## Crystals that contain sulfur: volume per atom, minimum direct gap and effective hole mass

Below you find the volume per atom, minimum direct gap and effective hole mass of 18 crystals that contain sulfur. None of these values were measured. They were calculated with PBEsol+D3(BJ) in SIESTA 5.4.2.

```
crystal     structure  volume per atom (Å³)  minimum direct gap (eV)  hole mass (mₑ)
Li2S           rutile                17.223                     2.59            0.82
BaBiS2F        P4/nmm                23.607                     0.77            0.70
Li2CdSnS4       I-42m                21.423                     1.91            0.54
Al2SeS             Cm                22.252                     1.49            0.43
Cu2S            Pn-3m                18.687                     1.34            0.43
Mg2SeS           R-3m                18.422                     2.79            0.40
Zn5SeS4         I-4m2                19.684                     2.14            0.38
Mg3Zn3Te5S       P3m1                28.388                     1.43            0.37
Mg3BeHg3S7        R3m                22.157                     0.73            0.36
Zn5Se2S3          R3m                19.842                     1.82            0.36
GaS               R3m                20.471                     1.71            0.34
MgCd3Se2S2        R3m                25.432                     1.01            0.31
Zn3TeS2          P3m1                21.740                     0.37            0.25
Zn3HgSe2S2       Pmm2                22.026                     0.86            0.24
Zn2HgSeS2          Cm                21.347                     0.98            0.23
Zn3Cd3Te5S       P3m1                28.916                     0.58            0.23
Cd3HgSe2S2       Pmm2                26.053                     0.46            0.16
In4Se3S          P3m1                27.077                     0.45            0.13
```

Let us start with the volume per atom. Zn3Cd3Te5S has the largest volume per atom in the table, at 28.916 Å³. Li2S has the smallest, at 17.223 Å³. The volume per atom and the minimum direct gap tend to move in opposite directions. Where the volume per atom is larger, the minimum direct gap is usually smaller. A few crystals may not follow this.

Here is one exception. The volume per atom of Mg3Zn3Te5S is 28.388 Å³, and that of Zn3TeS2 is 21.740 Å³. So Mg3Zn3Te5S has the larger volume per atom. But the minimum direct gap of Mg3Zn3Te5S is larger: 1.43 eV, compared with 0.37 eV for Zn3TeS2. Li2CdSnS4 and Cu2S give a further exception. Look first at the volume per atom. Li2CdSnS4 has 21.423 Å³, and Cu2S has 18.687 Å³. Now look at the minimum direct gap. Li2CdSnS4 has 1.91 eV, and Cu2S has 1.34 eV. So the minimum direct gap of Li2CdSnS4 is larger, even though its volume per atom is larger. Now split the table into two groups. 3 crystals contain tellurium. Their mean volume per atom is 26.348 Å³. The remaining crystals have a mean volume per atom of 21.714 Å³.